### Computed estimated Vickers hardness and mean nearest-neighbour distance for crystals of space group Pmn2_1 that contain phosphorus

We calculated the estimated Vickers hardness and mean nearest-neighbour distance of 8 crystals of space group Pmn2_1 that contain phosphorus with PBEsol, running the calculations in VASP 6.6.1. The table gathers the results.

| crystal | estimated Vickers hardness (GPa) | mean nearest-neighbour distance (Å) |
|---|---|---|
| In2AsP | 4.2 | 2.5673 |
| GaAlP2 | 7.2 | 2.3581 |
| Ga2AsP | 7.3 | 2.3751 |
| Al2PN | 7.7 | 2.0177 |
| InBAsP | 8.4 | 2.1250 |
| AlGaPN | 8.5 | 2.0243 |
| GaBPN | 18.6 | 1.7649 |
| B2PN | 30.9 | 1.6733 |

The highest estimated Vickers hardness belongs to B2PN (30.9 GPa), the lowest to In2AsP (4.2 GPa). There is a tendency here, though not a strict law. A higher estimated Vickers hardness generally goes with a smaller mean nearest-neighbour distance. Not every pair follows this rule. Ga2AsP has a higher estimated Vickers hardness than GaAlP2 (7.3 GPa against 7.2 GPa), yet its mean nearest-neighbour distance is larger: 2.3751 Å against 2.3581 Å. If we take only the crystals that contain boron, there are 3 of them, and their mean estimated Vickers hardness is 19.3 GPa. The remaining ones come to 7.0 GPa.

Keep in mind that such calculations cannot show whether every one of these crystals can be made, and some are known only on paper.